Each row is one of 14 sheets that contain selenium, with its calculated layer spacing, energy above the bulk and mean nearest-neighbour distance. The method was MACE-MPA-0+D3(BJ), and the program was MACE.

```
crystal           form  layer spacing (Å)  energy above the bulk (J/m²)  mean nearest-neighbour distance (Å)
WSe2          3 layers              6.604                           0.5                                 2.54
MoSe2         2 layers              6.522                           0.5                                 2.53
InSbTe2Se     2 layers              9.662                           0.5                                 2.92
Sb4Te3Se3     3 layers              9.579                           0.5                                 2.89
Bi5SbTe8Se    2 layers             10.167                           0.5                                 3.06
GaSbTeSe2     3 layers              9.378                           0.5                                 2.74
ZrSe2         5 layers              6.106                           0.4                                 2.69
BiSbTeSe2     3 layers              9.636                           0.4                                 2.91
SnSe2         3 layers              6.106                           0.4                                 2.72
InBiSe3       2 layers              9.408                           0.4                                 2.80
Ga3Te2Se      2 layers              7.156                           0.3                                 2.52
GaInSe2       3 layers              8.320                           0.3                                 2.58
AlSe          4 layers              5.578                           0.3                                 2.45
Al2GaInTeSe3  4 layers              8.213                           0.3                                 2.50
```

Mean nearest-neighbour distance and layer spacing go together, as a rule. A larger mean nearest-neighbour distance mostly comes with a larger layer spacing. ZrSe2 and Al2GaInTeSe3 go against this. ZrSe2 has the larger mean nearest-neighbour distance (2.69 Å against 2.50 Å) but the smaller layer spacing (6.106 Å against 8.213 Å). A further exception: SnSe2 has a larger mean nearest-neighbour distance than Ga3Te2Se (2.72 Å vs. 2.52 Å), but its layer spacing is smaller (6.106 Å vs. 7.156 Å).